For each of 15 films with (001) faces, the minimum direct gap and ionisation energy were calculated with PBE0@PBE in GPAW 26.7.0 and entered in the table below. Before these calculations, all structures were relaxed with PBE.

```
crystal        crystal structure             film  minimum direct gap (eV)  ionisation energy (eV)
PbSe(001)              rock salt           18.6 Å                     1.84                   5.141
GeO2(001)                   Pbcn            4.8 Å                     5.49                   9.499
AgCl(001)              rock salt           14.0 Å                     4.62                   7.102
TaAlO4(001)                 C2/m           12.4 Å                     6.65                   8.528
SnF2(001)               P4_12_12           15.0 Å                     5.19                   6.859
SnS2(001)                  Fd-3m           10.6 Å                     2.48                   7.024
RuTe2(001)                  Pa-3           12.9 Å                     1.56                   5.792
KIO4(001)                 I4_1/a            6.5 Å                     5.49                   9.491
HfSnO4(001)               P2_1/c           10.8 Å                     4.67                   8.388
Mg3Zn2O5(001)               Immm           22.7 Å                     3.65                   7.559
Si(001)                     Cmcm  6.4 Å, H-capped                     2.02                   5.227
Na3PSe4(001)             P-42_1c           11.2 Å                     3.21                   6.491
MgF2(001)                 rutile            9.3 Å                     9.01                  10.282
SrI2(001)                   Pnma            4.3 Å                     5.25                   7.497
TlCl(001)              rock salt           16.3 Å                     4.27                   6.520
```

MgF2(001) shows the largest minimum direct gap in the table (9.01 eV), RuTe2(001) the smallest (1.56 eV). On the whole, the ionisation energy is higher where the minimum direct gap is larger. The tendency fails for SnF2(001) relative to Mg3Zn2O5(001): the minimum direct gap is larger for SnF2(001) (5.19 eV, as against 3.65 eV), whereas the ionisation energy is lower (6.859 eV, as against 7.559 eV). A further exception is SrI2(001): its minimum direct gap of 5.25 eV is larger than the 4.67 eV of HfSnO4(001), yet its ionisation energy of 7.497 eV is lower than the 8.388 eV of HfSnO4(001).